**Table of effective electron mass and band gap, crystals that contain barium**

The table holds calculated effective electron mass and band gap of 16 crystals that contain barium. Method: WC. Program: SIESTA. The structures used here come from a relaxation with r2SCAN. That step came first. The column for mean atomic mass is not a result of the calculations. It is taken from the formula.

```
crystal,electron mass (mₑ),band gap (eV),mean atomic mass (u)
BaAlBO3F2 (P-62c),0.45,6.36,32.64
BaSr2Si6N2O12 (P-3),0.46,4.80,30.48
Ba2SrSi6N2O12 (P3),0.46,4.77,32.64
BaGeH2O4 (I-42d),0.42,4.32,34.50
BaCaGe2H4O8 (I-4),0.42,4.19,28.42
BaSrHf2O6 (Fm-3m),0.45,3.55,67.79
Ba3Ta2ZnO9 (P-3m1),0.78,3.35,65.55
Ba3WO6 (R-3),0.97,3.01,69.18
Ba3MgNb2O9 (P-3m1),0.72,2.73,51.07
Ba2ZrTiO6 (Pmm2),0.70,2.29,50.97
Ba3HfTi2O9 (Pmm2),0.73,2.10,55.35
Ba2SrTi3O9 (Pm),0.66,1.97,43.32
BaCaTi2O6 (P4/mmm),0.55,1.77,36.91
BaSrTi2O6 (P4/mmm),0.55,1.74,41.67
BaSn2PbO6 (P4/mmm),0.20,0.75,67.79
BaAg2SnS4 (I222),0.29,0.46,75.00
```

Sorting by effective electron mass gives no clear order in the mean atomic mass. The effective electron mass is largest for Ba3WO6 (0.97 mₑ) and smallest for BaSn2PbO6 (0.20 mₑ).

Limitation: the calculations do not establish that each crystal can be made. Some are purely hypothetical.